Calculated minimum optical phonon frequency, density, mean nearest-neighbour distance and maximum zone-centre phonon frequency without LO shift of crystals of space group P4/mmm that contain oxygen

The table below gives the minimum optical phonon frequency, density, mean nearest-neighbour distance and maximum zone-centre phonon frequency without LO shift of 11 crystals of space group P4/mmm that contain oxygen, all calculated with rigid-ion Morse in LAMMPS.

| crystal | min. optical phonon at Γ (cm⁻¹) | density (g/cm³) | mean nearest-neighbour distance (Å) | max. phonon at Γ, no LO shift (cm⁻¹) |
|---|---|---|---|---|
| BaCaTi2O6 | 101.53 | 5.061 | 2.106 | 759 |
| Ba2SrSn3O9 | 81.60 | 6.895 | 2.217 | 736 |
| MgTiAl2O6 | -247.24 | 3.761 | 1.967 | 872 |
| BaZrAl2O6 | -144.42 | 5.954 | 2.003 | 883 |
| CaZrAl2O6 | -132.98 | 4.756 | 1.971 | 893 |
| Ba3Zr2SnO9 | 79.85 | 6.523 | 2.251 | 835 |
| MgCo3O4 | 125.57 | 5.766 | 2.121 | 641 |
| Ba3Zr2TiO9 | 82.54 | 6.144 | 2.210 | 851 |
| SrCaZrSnO6 | -68.29 | 5.241 | 2.202 | 953 |
| BaTiAl2O6 | -245.20 | 5.181 | 2.016 | 856 |
| SrZrAl2O6 | -139.52 | 5.367 | 1.990 | 885 |

The density ranges from 3.761 g/cm³ for MgTiAl2O6 up to 6.895 g/cm³ for Ba2SrSn3O9. If you compare two crystals, the one with the higher density usually has the larger mean nearest-neighbour distance as well.

The trend breaks down for BaZrAl2O6 and SrCaZrSnO6. Although BaZrAl2O6 has the higher density of the two (5.954 g/cm³ and 5.241 g/cm³), its mean nearest-neighbour distance is smaller than that of SrCaZrSnO6 (2.003 Å and 2.202 Å). The mean density is 5.960 g/cm³ for the 6 crystals that contain barium and 4.978 g/cm³ for all the others. In CaZrAl2O6 4.756 g/cm³, SrZrAl2O6 5.367 g/cm³, BaZrAl2O6 5.954 g/cm³, where only one element moves down its group, the density goes up steadily. If you spot a minus sign among the phonon frequencies, that mode is imaginary, and it shows the structure is unstable in the form we've modelled.